Calculations with r2SCAN+rVV10 in VASP 6.6.1 were carried out for 15 films that contain indium. The table gives the resulting band gap, ionisation energy and electron affinity. All calculations were performed on structures that had been relaxed beforehand with PBE.

| crystal | crystal structure | film | band gap (eV) | ionisation energy (eV) | electron affinity (eV) |
|---|---|---|---|---|---|
| InN(110) | zinc blende | 14.3 Å | 0.4 | 5.39 | 4.99 |
| In3SbP2(010) | Imm2 | 13.1 Å | 0.6 | 4.82 | 4.17 |
| Y2Sc2InN5(110) | I4/mmm | 7.1 Å | 0.8 | 3.62 | 2.87 |
| InAlSb2(11-20) | R3m | 11.4 Å | 0.8 | 4.94 | 4.11 |
| InSb(11-20) | wurtzite | 11.7 Å | 0.9 | 4.92 | 3.99 |
| GaInSb2(11-20) | P3m1 | 9.1 Å | 1.1 | 4.99 | 3.88 |
| InP(10-10) | wurtzite | 14.6 Å | 1.2 | 5.40 | 4.23 |
| In2S3(0001) | R-3c | 11.9 Å | 1.2 | 7.12 | 5.88 |
| Al5Ga3In2N10(11-20) | – | 8 Å, In at the surface | 1.6 | 5.36 | 3.80 |
| In2Se3(110) | Imm2 | 11.6 Å | 1.6 | 6.31 | 4.74 |
| Al4InAs2P3(11-20) | R3m | 8.0 Å | 1.6 | 5.78 | 4.18 |
| ZnAlInS4(11-20) | R3m | 9.9 Å | 1.7 | 6.01 | 4.31 |
| AlIn3P4(010) | Cm | 8.3 Å | 1.7 | 5.65 | 3.94 |
| In2O3(0001) | R-3c | 9.8 Å | 1.8 | 6.69 | 4.89 |
| LiInSe2(010) | Pna2_1 | 8.6 Å | 2.2 | 6.31 | 4.10 |

In general, the band gap is larger where the ionisation energy is higher, with some exceptions. The tendency does not hold for In2S3(0001) and AlIn3P4(010): with 7.12 eV the ionisation energy of In2S3(0001) is higher than the 5.65 eV of AlIn3P4(010), while the band gap of In2S3(0001), 1.2 eV, is smaller than that of AlIn3P4(010), 1.7 eV. The comparison of InN(110) with InSb(11-20) gives a further counterexample. Here InN(110) has the higher ionisation energy (5.39 eV versus 4.92 eV), and its band gap, at 0.4 eV, is nevertheless smaller than the value of 0.9 eV for InSb(11-20). Among the crystals in the table, 4 contain antimony. Their mean band gap is 0.9 eV, while that of the rest is 1.4 eV.